### Maximum gap near the Fermi level, maximum shift of a host atom, defect formation energy and outward shift of the neighbours across point defects in crystals that contain carbon

Listed are 7 point defects in crystals that contain carbon with their maximum gap near the Fermi level, maximum shift of a host atom, defect formation energy and outward shift of the neighbours, as calculated with PBEsol in the unnamed plane-wave code.

```
crystal   crystal structure                                                                                              defect  max. gap near the Fermi level (eV)  max. shift of a host atom (Å)  defect formation energy (eV)  mean outward shift of neighbours (Å)
GeC3                  P-4m2                                                           C vacancy (next to 2 C), cell of 31 atoms                                 0.3                            0.3                          -0.5                                   0.3
B4C                    R-3m                                                           C vacancy (2-fold site), cell of 59 atoms                                 0.3                            0.3                           0.5                                   0.3
HfSiC2                   Cm                                                           C vacancy (site 4 of 8), cell of 31 atoms                                 0.3                            0.2                           1.5                                  -0.1
TiSiC2                  R3m  Si-on-C antisite (next to 1 Si and 3 Ti), −1% biaxial strain in the (0001) plane, cell of 64 atoms                                 0.8                            0.4                           3.1                                   0.4
BC2N                 P222_1          C vacancy (next to 2 C and 2 N), −0.8% biaxial strain in the (010) plane, cell of 63 atoms                                 1.4                            0.2                           4.8                                   0.1
ZnCdC2O6                R-3                                                                         O vacancy, cell of 39 atoms                                 2.9                            0.6                           4.4                                  -0.1
SiCO4                    P2                                                          Si vacancy (site 2 of 2), cell of 35 atoms                                 5.3                            0.4                          14.5                                  -0.1
```

The defect formation energy and the maximum gap near the Fermi level largely follow each other: a higher defect formation energy usually comes with a larger maximum gap near the Fermi level. One exception is the C vacancy in BC2N compared with the O vacancy in ZnCdC2O6: its defect formation energy is higher (4.8 eV against 4.4 eV), but its maximum gap near the Fermi level is smaller (1.4 eV against 2.9 eV).

The defects are neutral, and their energies are for atoms exchanged with the pure elements.